### Volume per atom, formation energy and minimum direct gap of crystals of space group P-3m1

The following table contains volume per atom, formation energy and minimum direct gap for 12 crystals of space group P-3m1. The values were calculated with GPAW 26.7.0 at the r2SCAN level. Mean atomic masses are obtained from the formulas alone and were not calculated.

\begin{tabular}{lrrrr}
\hline
crystal & volume per atom (Å³) & formation energy (eV/atom) & minimum direct gap (eV) & mean atomic mass (u) \\
\hline
Rb2PtC2 & 26.305 & -0.209 & 1.246 & 78.0 \\
Cs2PtC2 & 29.357 & -0.223 & 1.446 & 97.0 \\
Mg3Sb2 & 26.122 & -0.496 & 1.789 & 63.3 \\
MgBe2P2 & 14.328 & -0.583 & 3.121 & 20.9 \\
BaSrCd4As4 & 26.780 & -0.788 & 0.623 & 97.4 \\
Bi2O3 & 15.345 & -1.162 & 1.869 & 93.2 \\
SrMg2As2 & 25.078 & -1.163 & 2.214 & 57.2 \\
CsInI2 & 50.397 & -1.236 & 2.821 & 125.4 \\
Ca3P2 & 26.624 & -1.313 & 2.520 & 36.4 \\
CsLiI2 & 40.630 & -1.622 & 4.018 & 98.4 \\
AlGaCu2O4 & 10.526 & -1.868 & 2.530 & 36.0 \\
Hf2TiO6 & 10.287 & -3.475 & 2.369 & 55.6 \\
\hline
\end{tabular}

Of all entries, the volume per atom is largest for CsInI2 (50.397 Å³) and smallest for Hf2TiO6 (10.287 Å³). The mean atomic mass is mostly higher where the volume per atom is larger.

An exception is formed by Ca3P2 and Bi2O3: the volume per atom of Ca3P2 (26.624 Å³) is larger than that of Bi2O3 (15.345 Å³), yet its mean atomic mass (36.4 u) is lower than that of Bi2O3 (93.2 u). MgBe2P2 and Hf2TiO6 also depart from the tendency. Although a larger volume per atom is found for MgBe2P2 (14.328 Å³ against 10.287 Å³), its mean atomic mass is lower, with 20.9 u against 55.6 u for Hf2TiO6. A close match in the volume per atom is found between BaSrCd4As4 and Ca3P2 (26.780 Å³ and 26.624 Å³). Their mean atomic masses, 97.4 u and 36.4 u, are clearly apart. Averaged over the 3 crystals that contain caesium, the volume per atom is 40.128 Å³. For the other crystals the average is 20.155 Å³.